This table holds band gap and electron affinity for 13 films with (10-10) faces. The calculations used HSE06@PBE as implemented in GPAW 26.7.0. All crystal structures had been relaxed with PBEsol before these calculations.

| crystal | crystal structure | film | band gap (eV) | electron affinity (eV) |
|---|---|---|---|---|
| AgCl(10-10) | wurtzite | 14.5 Å | 2.8 | 4.7 |
| CdSe(10-10) | wurtzite | 11.2 Å | 1.9 | 4.3 |
| LiAgCl2(10-10) | R-3m | 6.5 Å | 2.7 | 4.3 |
| GaInS3(10-10) | R32 | 3.7 Å | 3.0 | 4.1 |
| GaSb(10-10) | wurtzite | 7.5 Å | 1.1 | 3.7 |
| ZnTe(10-10) | P6_3mc | 11.1 Å | 2.2 | 3.4 |
| MgTe(10-10) | P6_3mc | 11.8 Å | 2.8 | 3.4 |
| SiGe(10-10) | wurtzite | 16.9 Å, H-capped | 1.3 | 3.4 |
| ZnS(10-10) | wurtzite | 6.6 Å | 3.6 | 3.2 |
| BaCl2(10-10) | – | 14 Å, Cl at the surface | 6.0 | 1.8 |
| LuF3(10-10) | P-3m1 | 16.5 Å | 9.8 | 1.6 |
| CsRbCl2(10-10) | P-3m1 | 16.0 Å | 5.8 | 1.5 |
| SrCa2F6(10-10) | P-3m1 | 6.8 Å | 8.1 | 1.3 |

Across the table, the electron affinity ranges from 1.3 eV for SrCa2F6(10-10) to 4.7 eV for AgCl(10-10). Where the band gap is larger, the electron affinity is usually smaller. AgCl(10-10) is an exception. Its band gap is larger than that of SiGe(10-10) (2.8 eV against 1.3 eV), but its electron affinity is larger (4.7 eV against 3.4 eV). GaInS3(10-10) and ZnTe(10-10) break the trend too. The band gap is 3.0 eV for GaInS3(10-10) and 2.2 eV for ZnTe(10-10), so it is larger for GaInS3(10-10). The electron affinity is 4.1 eV for GaInS3(10-10) and 3.4 eV for ZnTe(10-10), so GaInS3(10-10)'s electron affinity is larger.